The table lists Young's modulus and density for 9 crystals with the Heusler structure. All values were calculated with PBEsol in VASP 6.6.1.

| crystal | Young's modulus (GPa) | density (g/cm³) |
|---|---|---|
| LiAl2Rh | 166.06 | 5.083 |
| TiAlCu2 | 168.29 | 6.335 |
| NbAlFe2 | 339.35 | 7.692 |
| TiGaCu2 | 137.11 | 7.755 |
| TiInCu2 | 138.62 | 8.213 |
| GaFeCo2 | 254.27 | 9.034 |
| LuInCu2 | 121.20 | 10.300 |
| LuPd2Sn | 88.55 | 11.585 |
| HfInAu2 | 85.40 | 15.275 |

Crystals with a higher Young's modulus mostly have a lower density. Compare NbAlFe2 with LiAl2Rh. The Young's modulus is 339.35 GPa for NbAlFe2 and 166.06 GPa for LiAl2Rh, so it is higher for NbAlFe2. The density is 7.692 g/cm³ for NbAlFe2 and 5.083 g/cm³ for LiAl2Rh, which is higher for NbAlFe2. Another exception is GaFeCo2 compared with TiGaCu2. GaFeCo2 has the higher Young's modulus, at 254.27 GPa against 137.11 GPa. Its density is nonetheless higher, at 9.034 g/cm³ against 7.755 g/cm³.